The table below lists the formation energy and shear modulus of 16 crystals that contain indium, all calculated with MACE-MPA-0 in MACE.

| crystal | formation energy (eV/atom) | shear modulus (GPa) |
|---|---|---|
| InAgTeSe (Pc) | −0.371 | 12 |
| AlInS3 (R3c) | −0.736 | 32 |
| AlGa2InSb4 (Pmm2) | −0.148 | 23 |
| Al3InO6 (Pm) | −2.560 | 35 |
| InCo4AuSe8 (F-43m) | −0.310 | 27 |
| AlIn2BSbAs3 (Cm) | 0.061 | 19 |
| Al3InSe6 (Cm) | −0.708 | 22 |
| InAu4Sb (F-43m) | −0.010 | 8 |
| ScAl2InO6 (R32) | −2.844 | 92 |
| ZnAl6In3 (P1) | 0.104 | 9 |
| AlGaIn2Cd2O8 (R3m) | −1.843 | 40 |
| Ga3InSb4 (P3m1) | −0.143 | 24 |
| Sc2AlInN4 (P3m1) | −1.121 | 54 |
| Al4In3As6P (Cm) | −0.376 | 28 |
| Sc2InPd (F-43m) | −0.482 | 25 |
| In2PCl (Pmn2_1) | −0.443 | 19 |

On the whole, the shear modulus and the formation energy move in opposite directions: where the shear modulus is higher, the formation energy is usually lower. The tendency does not hold everywhere. Compared with Al3InSe6, InCo4AuSe8 has a higher shear modulus (27 GPa against 22 GPa) but a higher formation energy (−0.310 eV/atom against −0.708 eV/atom).